# Mean nearest-neighbour distance, density and minimum direct gap of crystals of space group R-3m

The mean nearest-neighbour distance, density and minimum direct gap of 8 crystals of space group R-3m are collected here. Each value is the result of a calculation with PBE+D3(BJ) in VASP 6.6.1.

```
crystal   mean nearest-neighbour distance (Å)  density (g/cm³)  minimum direct gap (eV)
CdPtH6                                 1.7262              6.1                     3.40
MgZnO2                                 2.1141              5.3                     2.91
HfNCl                                  2.3150              7.5                     2.53
InAuCl4                                2.3096              5.0                     1.64
InAgO2                                 2.1116              7.1                     0.98
Bi2TeSe2                               2.9495              7.8                     0.54
As2Te2Se                               2.8053              6.3                     0.21
As2Se3                                 2.6582              5.7                     0.16
```

- Where the mean nearest-neighbour distance is larger, the minimum direct gap is mostly smaller.
- Not every crystal fits. HfNCl has the larger mean nearest-neighbour distance (2.3150 Å, against 2.1116 Å for InAgO2) but the larger minimum direct gap (2.53 eV, against 0.98 eV).
- The mean nearest-neighbour distance alone does not settle the minimum direct gap. MgZnO2 and InAgO2 are close in mean nearest-neighbour distance (2.1141 Å, 2.1116 Å) yet differ clearly in minimum direct gap (2.91 eV, 0.98 eV).